Maximum atomic spin moment and maximum gap near the Fermi level of point defects in crystals that contain hafnium

Here are 19 point defects in crystals that contain hafnium. For each one the table gives the maximum atomic spin moment and maximum gap near the Fermi level. These are calculated values, from PBEsol runs in VASP. The geometries come from an earlier relaxation with PBE.

| crystal | crystal structure | defect | max. spin moment of an atom (μB) | max. gap near the Fermi level (eV) |
|---|---|---|---|---|
| HfTiS4 | Pc | Ti interstitial, cell of 25 atoms | 0.05 | 0.5 |
| HfSiO4 | F-43m | In-doped, cell of 24 atoms | 0.08 | 4.3 |
| Zr3HfO8 | I-42m | Y-doped, cell of 24 atoms | 0.10 | 4.1 |
| Hf2SiSnO8 | I-4m2 | Ga-doped, cell of 48 atoms | 0.10 | 3.1 |
| ZrHfGe2O8 | I-4 | Al-doped, cell of 24 atoms | 0.11 | 3.8 |
| HfSiC2 | Cm | Nb-doped, −1.5% biaxial strain in the (11-20) plane, cell of 32 atoms | 0.17 | 0.7 |
| HfSi5N8 | Pm | Bi-doped, cell of 42 atoms | 0.19 | 1.4 |
| HfSi2SnO8 | I-4m2 | Sb-doped, cell of 48 atoms | 0.27 | 1.2 |
| Zr3Hf3N4O6 | Cm | C-doped, cell of 32 atoms | 0.27 | 2.0 |
| ZrHfSi2O8 | I-4 | P-doped, cell of 24 atoms | 0.29 | 1.3 |
| HfTiO4 | P2_1/m | H interstitial, cell of 25 atoms | 0.34 | 3.1 |
| ZrHfO4 | P2_1 | Cu-doped, cell of 24 atoms | 0.35 | 3.4 |
| SrHfO3 | I4/mcm | Bi-doped, cell of 40 atoms | 0.51 | 2.9 |
| HfGeO4 | I4_1/a | Ge vacancy, cell of 23 atoms | 0.59 | 3.4 |
| HfSn3O8 | C2/m | 12.5% N | 0.59 | 0.8 |
| Hf2SiGeO8 | I-4 | Hf vacancy (site 1 of 2), cell of 23 atoms | 0.62 | 3.6 |
| ZrHf2TiO8 | Pm | Hf vacancy (site 1 of 2), cell of 23 atoms | 0.65 | 2.1 |
| Zr4HfO10 | I4/m | Nb-doped, cell of 60 atoms | 0.83 | 2.5 |
| HfO2 | P2_1/c | W-doped, cell of 24 atoms | 1.41 | 2.5 |

W-doped HfO2 has the largest maximum atomic spin moment in the table, at 1.41 μB. The Ti interstitial in HfTiS4 has the smallest maximum atomic spin moment, at 0.05 μB. The maximum gap near the Fermi level says little about the maximum atomic spin moment here. The two do not follow each other in any clear way. The mean maximum atomic spin moment is 0.44 μB for the 16 crystals that contain oxygen, and 0.14 μB for the rest.